Results for crystals that contain zirconium: maximum atomic spin moment and band gap

We computed the maximum atomic spin moment and band gap of 8 crystals that contain zirconium at the r2SCAN level in GPAW 26.7.0, and the table gathers the values. Calculations of this kind do not tell us whether all of these crystals can be made, and some of them exist only on paper.

```json
[
  {"crystal": "ZrMnO3 (R-3)", "max. spin moment of an atom (μB)": 4.41, "band gap (eV)": 2.80},
  {"crystal": "ZrMnO3 (R3c)", "max. spin moment of an atom (μB)": 4.37, "band gap (eV)": 2.76},
  {"crystal": "ZrTiFe2Pb2Bi2O12 (C2)", "max. spin moment of an atom (μB)": 4.00, "band gap (eV)": 1.64},
  {"crystal": "ZrTi2VO8 (Cm)", "max. spin moment of an atom (μB)": 0.97, "band gap (eV)": 0.88},
  {"crystal": "ZrCrO3 (Pnma)", "max. spin moment of an atom (μB)": 3.42, "band gap (eV)": 0.60},
  {"crystal": "ZrFe6Ge6 (P6/mmm)", "max. spin moment of an atom (μB)": 2.51, "band gap (eV)": 0.00},
  {"crystal": "ZrCo (CsCl type)", "max. spin moment of an atom (μB)": 1.47, "band gap (eV)": 0.00},
  {"crystal": "ZrCr2MoN4 (P3m1)", "max. spin moment of an atom (μB)": 2.60, "band gap (eV)": 0.00}
]
```

Of all the entries, ZrMnO3 (R-3) reaches the largest maximum atomic spin moment (4.41 μB), while ZrTi2VO8 has the smallest maximum atomic spin moment (0.97 μB). Crystals with a larger maximum atomic spin moment mostly show a larger band gap too, although not every pair need follow this. The trend does not hold for ZrCr2MoN4 and ZrTi2VO8. Although the maximum atomic spin moment of ZrCr2MoN4 is larger (2.60 μB versus 0.97 μB), its band gap (0.00 eV) is smaller than that of ZrTi2VO8 (0.88 eV). The 5 crystals that contain oxygen have a mean maximum atomic spin moment of 3.43 μB, compared with 2.19 μB for the rest.